### Values of minimum direct gaps calculated for crystals that contain gallium

Calculations with LDA, carried out in FLEUR, provided the minimum direct gaps of the 6 crystals that contain gallium given in the table. The crystal structures were relaxed beforehand with r2SCAN+D3(BJ). The mean atomic mass is not a calculated quantity. It follows directly from the chemical formula.

<table>
<tr><th>crystal</th><th>structure</th><th>minimum direct gap (eV)</th><th>mean atomic mass (u)</th></tr>
<tr><td>GaTe</td><td>R3m</td><td>0.5</td><td>98.7</td></tr>
<tr><td>GaInSe2</td><td>R3m</td><td>0.3</td><td>85.6</td></tr>
<tr><td>GaSe</td><td>R3m</td><td>0.7</td><td>74.3</td></tr>
<tr><td>GaSe</td><td>P6_3/mmc</td><td>0.8</td><td>74.3</td></tr>
<tr><td>Ga8Se5S3</td><td>P3m1</td><td>1.0</td><td>65.6</td></tr>
<tr><td>GaS</td><td>R3m</td><td>1.5</td><td>50.9</td></tr>
</table>

The largest minimum direct gap in the table is found for GaS, at 1.5 eV, and the smallest for GaInSe2, at 0.3 eV. Where the mean atomic mass is higher, the minimum direct gap is mostly smaller.

This trend is not followed by GaTe and GaInSe2. For GaTe, the mean atomic mass is 98.7 u and the minimum direct gap is 0.5 eV, while for GaInSe2 they are 85.6 u and 0.3 eV. Thus the mean atomic mass of GaTe is higher, but its minimum direct gap is larger. Along the series GaS 1.5 eV, GaSe (R3m) 0.7 eV, GaTe 0.5 eV, in which one element is replaced by the one below it in the same group, the minimum direct gap decreases at each step.